## Crystals that contain tantalum: density and mean nearest-neighbour distance

For 12 crystals that contain tantalum we computed the density and mean nearest-neighbour distance with r2SCAN in the unnamed plane-wave code, and the results are collected in the table.

| crystal | density (g/cm³) | mean nearest-neighbour distance (Å) |
|---|---|---|
| TaAu (P4/nmm) | 17.91 | 2.826 |
| Sr2TiTaO6 (P4/mmm) | 6.60 | 2.150 |
| ZrTiTa2Si4 (Pmm2) | 7.96 | 2.600 |
| K2TaSbO6 (P4/mmm) | 6.30 | 2.149 |
| Ta2C (Fd-3m) | 14.93 | 2.179 |
| TaCuW2 (F-43m) | 16.39 | 2.721 |
| TaVO5 (Pm) | 5.98 | 1.810 |
| TaV (P-3m1) | 11.90 | 2.626 |
| HfTa3Si4 (Pmmm) | 10.83 | 2.604 |
| TaNbS5 (P2/m) | 4.08 | 2.333 |
| TaAlO4 (P-4m2) | 7.67 | 1.900 |
| Ba2TaAsO6 (Fm-3m) | 7.29 | 2.196 |

The mean nearest-neighbour distance spans the range from 1.810 Å for TaVO5 to 2.826 Å for TaAu. Crystals with a larger mean nearest-neighbour distance tend to have a higher density as well, though this is not a strict rule.

An example that breaks the trend is TaNbS5, which has a larger mean nearest-neighbour distance than TaAlO4 (2.333 Å and 1.900 Å) but a density that is lower (4.08 g/cm³ and 7.67 g/cm³). We see the same kind of deviation for ZrTiTa2Si4 relative to Ta2C. Its mean nearest-neighbour distance is larger (2.600 Å, compared with 2.179 Å for Ta2C), and still its density is lower, at 7.96 g/cm³ as opposed to 14.93 g/cm³.